The values of formation energy, density and mean nearest-neighbour distance in the table come from PBEsol calculations in VASP 6.6.1 on 14 crystals of space group Amm2. The mean atomic mass does not come from the calculations but follows from the formula.

| crystal | mean atomic mass (u) | formation energy (eV/atom) | density (g/cm³) | mean nearest-neighbour distance (Å) |
|---|---|---|---|---|
| CuAg4AuSn2 | 116 | −0.03 | 11.0 | 2.849 |
| AgAu2Pd2Pt | 152 | −0.03 | 16.0 | 2.779 |
| Hf3Ti3Al2Au | 103 | −0.27 | 9.3 | 2.751 |
| In4Sb3P | 107 | −0.07 | 5.5 | 2.691 |
| ZrTa5NiGe2 | 133 | −0.33 | 13.3 | 2.608 |
| HfTiNbVSi8 | 50 | −0.53 | 5.7 | 2.489 |
| Ti2TaNiPd2Ge3 | 85 | −0.64 | 9.6 | 2.481 |
| NiPt5SiGe3 | 128 | −0.50 | 14.0 | 2.467 |
| Al2Co3Ni | 48 | −0.33 | 7.2 | 2.424 |
| NiPtSi | 94 | −0.64 | 12.1 | 2.334 |
| VCrB2 | 31 | −0.74 | 6.1 | 1.974 |
| Zr3GeO8 | 40 | −2.99 | 6.0 | 1.965 |
| TaV3O8 | 38 | −2.45 | 5.3 | 1.819 |
| KB3C5 | 15 | 0.16 | 1.7 | 1.631 |

Crystals with a larger mean nearest-neighbour distance mostly have a higher mean atomic mass as well. Hf3Ti3Al2Au and NiPt5SiGe3 run against this tendency: Hf3Ti3Al2Au has the larger mean nearest-neighbour distance of the two (2.751 Å against 2.467 Å), yet its mean atomic mass, 103 u, is lower than that of NiPt5SiGe3, 128 u. Compare HfTiNbVSi8 and NiPt5SiGe3: the mean nearest-neighbour distance is almost equal (2.489 Å, 2.467 Å), whereas the mean atomic mass differs clearly (50 u, 128 u).